The table lists the band gaps of 11 crystals that contain germanium, calculated with SCAN in VASP. Before these calculations, the crystal structures were relaxed with PBE. Only the mean atomic mass is taken from the formula. The calculations do not supply it.

| crystal | structure | mean atomic mass (u) | band gap (eV) |
|---|---|---|---|
| Si2Ge2SN4O | Cm | 30.6 | 3.79 |
| Si4Ge3C | P-43m | 42.8 | 0.00 |
| Y2SiGeO7 | Cm | 35.5 | 4.89 |
| Mo10Si3Ge3 | Fmm2 | 78.9 | 0.00 |
| GeSnC2 | R3m | 53.8 | 1.27 |
| YTlGe | Cmcm | 122.0 | 0.00 |
| Pt6Si2Ge | P-62m | 144.4 | 0.00 |
| Sc2GeTe4 | I-4m2 | 96.1 | 0.47 |
| GeO2 | P4_12_12 | 34.9 | 3.52 |
| Si3Ge | R3m | 39.2 | 0.79 |
| Ni2SiGe | Pmc2_1 | 54.5 | 0.00 |

Those that contain oxygen, 3 in all, average 4.07 eV in band gap. The remaining crystals average 0.32 eV. Where the mean atomic mass is higher, the band gap tends to be smaller. Compare Sc2GeTe4 and Si4Ge3C: Sc2GeTe4 has the higher mean atomic mass (96.1 u, 42.8 u), but the larger band gap (0.47 eV, 0.00 eV).